Calculations with MACE-MPA-0 in MACE 0.3.16 supplied the density, formation energy and mean nearest-neighbour distance for the 12 crystals that contain strontium listed here. The mean atomic mass in the table is not a result of the calculations. It follows directly from the chemical formula.

```json
[
  {"crystal": "SrPbP (P-6m2)", "mean atomic mass (u)": 108.60, "density (g/cm³)": 6.102, "formation energy (eV/atom)": -0.417, "mean nearest-neighbour distance (Å)": 3.05},
  {"crystal": "BaSr2CaSb2O (I4mm)", "mean atomic mass (u)": 87.45, "density (g/cm³)": 4.628, "formation energy (eV/atom)": -1.591, "mean nearest-neighbour distance (Å)": 2.83},
  {"crystal": "SrMgCuSb2 (P3m1)", "mean atomic mass (u)": 83.80, "density (g/cm³)": 4.918, "formation energy (eV/atom)": -0.472, "mean nearest-neighbour distance (Å)": 2.88},
  {"crystal": "SrHfSnPbO6 (P4/mmm)", "mean atomic mass (u)": 68.80, "density (g/cm³)": 8.117, "formation energy (eV/atom)": -2.524, "mean nearest-neighbour distance (Å)": 2.23},
  {"crystal": "BaSrSn2S6 (Imm2)", "mean atomic mass (u)": 65.47, "density (g/cm³)": 4.280, "formation energy (eV/atom)": -0.983, "mean nearest-neighbour distance (Å)": 2.67},
  {"crystal": "SrZr2PbO6 (Cmmm)", "mean atomic mass (u)": 57.33, "density (g/cm³)": 6.546, "formation energy (eV/atom)": -2.985, "mean nearest-neighbour distance (Å)": 2.23},
  {"crystal": "BaSrZrSnO6 (F-43m)", "mean atomic mass (u)": 53.09, "density (g/cm³)": 6.023, "formation energy (eV/atom)": -2.871, "mean nearest-neighbour distance (Å)": 2.26},
  {"crystal": "SrSi2 (I4/mmm)", "mean atomic mass (u)": 47.93, "density (g/cm³)": 2.829, "formation energy (eV/atom)": 0.075, "mean nearest-neighbour distance (Å)": 2.49},
  {"crystal": "Sr2ZrNbO6 (Fm-3m)", "mean atomic mass (u)": 45.54, "density (g/cm³)": 5.344, "formation energy (eV/atom)": -3.116, "mean nearest-neighbour distance (Å)": 2.22},
  {"crystal": "SrCaSb4O12 (P-31m)", "mean atomic mass (u)": 44.82, "density (g/cm³)": 5.142, "formation energy (eV/atom)": -2.098, "mean nearest-neighbour distance (Å)": 2.07},
  {"crystal": "SrTiO3 (I4/m)", "mean atomic mass (u)": 36.70, "density (g/cm³)": 4.138, "formation energy (eV/atom)": -3.157, "mean nearest-neighbour distance (Å)": 1.95},
  {"crystal": "SrLi8MgB4O12 (P2/m)", "mean atomic mass (u)": 15.49, "density (g/cm³)": 2.509, "formation energy (eV/atom)": -2.517, "mean nearest-neighbour distance (Å)": 1.64}
]
```

- There is a general tendency for the mean atomic mass to be higher where the mean nearest-neighbour distance is larger.
- The trend fails for SrSi2 against SrHfSnPbO6: SrSi2 leads in mean nearest-neighbour distance (2.49 Å against 2.23 Å), but its mean atomic mass is lower (47.93 u against 68.80 u).
- The spread in mean nearest-neighbour distance is bounded by SrLi8MgB4O12, at 1.64 Å, and SrPbP, at 3.05 Å.